The table lists the band gaps of 7 crystals that contain scandium, calculated with r2SCAN in VASP 6.6.1. The crystal structures were relaxed beforehand with PBE. The mean atomic mass is not a calculated result. It follows from the formula.

| crystal | structure | band gap (eV) | mean atomic mass (u) |
|---|---|---|---|
| ScAuSn | half-Heusler | 0.22 | 120.21 |
| ScNbNi2 | Pm | 0.00 | 63.81 |
| YScGaN3 | P3m1 | 1.26 | 40.93 |
| CuScO2 | P4/mmm | 0.00 | 35.12 |
| Sc2Al2GaInN6 | Amm2 | 1.13 | 34.37 |
| ScNbO4 | I4_1/a | 3.73 | 33.64 |
| ScAlO3 | Pnma | 5.16 | 23.99 |

The mean band gap is 2.96 eV among the 3 crystals that contain oxygen and 0.65 eV among the others. Where the mean atomic mass is higher, the band gap is usually smaller. ScAuSn has a higher mean atomic mass than CuScO2 (120.21 u against 35.12 u). Its band gap is nevertheless larger: 0.22 eV against 0.00 eV.